We start from 8 crystals of space group R-3m. For each of them the table gives the maximum atomic spin moment and volume per atom, calculated at the PBE+U level with VASP.

```
crystal      max. spin moment of an atom (μB)  volume per atom (Å³)
MnWPb2O6                                  4.6                 14.01
Eu5Mn2C6                                  6.9                 19.61
Cr3CdAg4O8                                3.0                 12.21
Co4NiO5                                   2.7                  9.70
Cs2Mn3AgF12                               3.9                 17.46
Gd4Rh9Si5                                 6.9                 16.77
Rb2NaCr3F12                               2.9                 16.46
Li3ZnNi4O8                                1.6                  8.95
```

Compare the maximum atomic spin moment with the volume per atom: where one is larger, the other is usually larger too. Compare MnWPb2O6 with Cs2Mn3AgF12. Although MnWPb2O6 has the larger maximum atomic spin moment of the two (4.6 μB against 3.9 μB), its volume per atom of 14.01 Å³ is smaller than the 17.46 Å³ of Cs2Mn3AgF12. Split the table into the 4 crystals that contain oxygen and the rest. The mean maximum atomic spin moment is 3.0 μB in the first group and 5.2 μB in the second.